We calculate the net spin moments per atom of 12 crystals that contain cobalt with PBEsol in GPAW, and the table below gives the results. A relaxation with PBE provides the crystal structures for these calculations. Unlike the other columns, the mean atomic mass follows directly from the formula.

```
crystal     structure  net moment per atom (μB)  mean atomic mass (u)
Li4CoCuO4        P2/m                     0.113                 21.42
Ti4Al7Co         Pmmm                     0.078                 36.61
CoO            Cmc2_1                     0.000                 37.47
AlCo             R-3m                     0.337                 42.96
Co3B            P-3m1                     0.743                 46.90
Al5CoNi3Ru       Amm2                     0.067                 47.10
MnGaCo2       Heusler                     1.025                 60.63
CoNiCu2          Cmmm                     0.518                 61.18
CoCu2        fluorite                     0.577                 62.01
AlCoRu           I4mm                     0.698                 62.33
Fe5CoRh4         P4/m                     2.111                 74.98
Co2NiIr          P3m1                     1.047                 92.19
```

CoO gives the smallest net spin moment per atom we find in this table, 0.000 μB, while Fe5CoRh4 gives the largest net spin moment per atom, 2.111 μB. Crystals with a higher mean atomic mass mostly have a larger net spin moment per atom as well. CoNiCu2 and Co3B go against this tendency. The mean atomic mass of CoNiCu2 is higher (61.18 u against 46.90 u), yet its net spin moment per atom is smaller (0.518 μB against 0.743 μB). The comparison of CoO with Li4CoCuO4 gives a further exception. Although CoO has the higher mean atomic mass, with 37.47 u against 21.42 u, its net spin moment per atom (0.000 μB) is smaller than the value for Li4CoCuO4 (0.113 μB).